Densities for a set of crystals of space group Fdd2

For 9 crystals of space group Fdd2, the table gives the densities as calculated with PBE. The calculations were run in CP2K. The mean atomic mass is given by the formula alone, so it is not a calculated result.

| crystal | density (g/cm³) | mean atomic mass (u) |
|---|---|---|
| Sr3P4 | 3.5 | 55.25 |
| TiAlSi | 3.7 | 34.31 |
| TiSiGe | 5.4 | 49.53 |
| ZrSiGe | 6.0 | 63.98 |
| TaNb2P3 | 8.0 | 76.61 |
| TiWSn4 | 8.9 | 117.76 |
| HfSiGe | 9.0 | 93.07 |
| WSb2 | 9.8 | 142.45 |
| TaSiGe | 10.0 | 93.89 |

Of all the crystals here, TaSiGe has the highest density (10.0 g/cm³), while Sr3P4 has the lowest (3.5 g/cm³). Looking down the columns, the crystals with the higher density usually also have the higher mean atomic mass. This does not hold for TiAlSi and Sr3P4. Although TiAlSi has a higher density, 3.7 g/cm³ against 3.5 g/cm³, its mean atomic mass of 34.31 u is lower than the 55.25 u of Sr3P4. It might seem that Sr3P4, with the heavier atoms, should be denser than TiAlSi. It is less dense, though, because its atoms take up more room, at 26.55 Å³ per atom compared with 15.39 Å³. The density rises steadily along the series TiSiGe 5.4 g/cm³, ZrSiGe 6.0 g/cm³, HfSiGe 9.0 g/cm³, in which one element descends its group of the periodic table.